Elastic constant C13 and longitudinal speed of sound across crystals of two elements

This memo reports elastic constant C13 and longitudinal speed of sound for 13 crystals of two elements. All values come from PBE+D3(BJ) calculations in GPAW.

| crystal | C13 (GPa) | longitudinal speed of sound (km/s) |
|---|---|---|
| BaCl2 (P-62m) | 25 | 3.78 |
| CuH (wurtzite) | 103 | 5.01 |
| CdS (wurtzite) | 44 | 4.10 |
| CuI (wurtzite) | 32 | 3.32 |
| CdSe (wurtzite) | 37 | 3.51 |
| CdTe (wurtzite) | 28 | 3.13 |
| CuBr (wurtzite) | 41 | 3.48 |
| BN (wurtzite) | 57 | 16.09 |
| CuCl (wurtzite) | 51 | 3.98 |
| CdSe (P3_221) | 19 | 2.75 |
| ZnO (wurtzite) | 102 | 5.81 |
| GeS2 (I-42d) | 29 | 3.73 |
| ZnSe (wurtzite) | 37 | 4.33 |

BN has the highest longitudinal speed of sound in the table, at 16.09 km/s, and CdSe (P3_221) the lowest, at 2.75 km/s. A higher longitudinal speed of sound usually goes with a higher elastic constant C13 in this set. BaCl2 and CuI go the other way. BaCl2 has the higher longitudinal speed of sound, 3.78 km/s against 3.32 km/s, and still its elastic constant C13 is lower, 25 GPa against 32 GPa. CuH and BN form another counterexample. BN carries the higher longitudinal speed of sound of the two, 16.09 km/s to 5.01 km/s, yet BN ends up with a lower elastic constant C13, 57 GPa versus 103 GPa. The longitudinal speed of sound decreases step by step along CuCl 3.98 km/s, CuBr 3.48 km/s, CuI 3.32 km/s, where only one element moves down its group.